# Table of Fermi velocity and density of states near the Fermi level for elemental crystals

This table covers 11 elemental crystals. For each crystal it gives Fermi velocity and density of states near the Fermi level. The values come from LDA (VWN) calculations run in FLEUR. Before these calculations, the structures had been relaxed with r2SCAN.

\begin{tabular}{lrrr}
\hline
crystal & structure & mean Fermi velocity (×10⁵ m/s) & DOS within 0.2 eV of the Fermi level (states/eV per atom) \\
\hline
Ag & P6\_3/mmc & 13.52 & 0.3 \\
Au & fcc & 13.20 & 0.3 \\
Cu & fcc & 10.93 & 0.3 \\
Al & fcc & 15.00 & 0.4 \\
Tl & hcp & 10.87 & 0.4 \\
In & hcp & 13.07 & 0.5 \\
Mo & Fddd & 5.08 & 0.8 \\
Ru & Fmm2 & 5.82 & 0.8 \\
Zr & hcp & 3.10 & 1.2 \\
Fe & fcc & 2.58 & 1.5 \\
Y & hcp & 2.53 & 2.0 \\
\hline
\end{tabular}

The Fermi velocity ranges from 2.53 ×10⁵ m/s for Y to 15.00 ×10⁵ m/s for Al. The Fermi velocity and the density of states near the Fermi level mostly move in opposite directions. Where the Fermi velocity is higher, the density of states near the Fermi level is usually lower. Compare Al with Cu. The Fermi velocity is 15.00 ×10⁵ m/s for Al and 10.93 ×10⁵ m/s for Cu, so it is higher for Al. The density of states near the Fermi level is 0.4 states/eV per atom for Al and 0.3 states/eV per atom for Cu, which is higher for Al.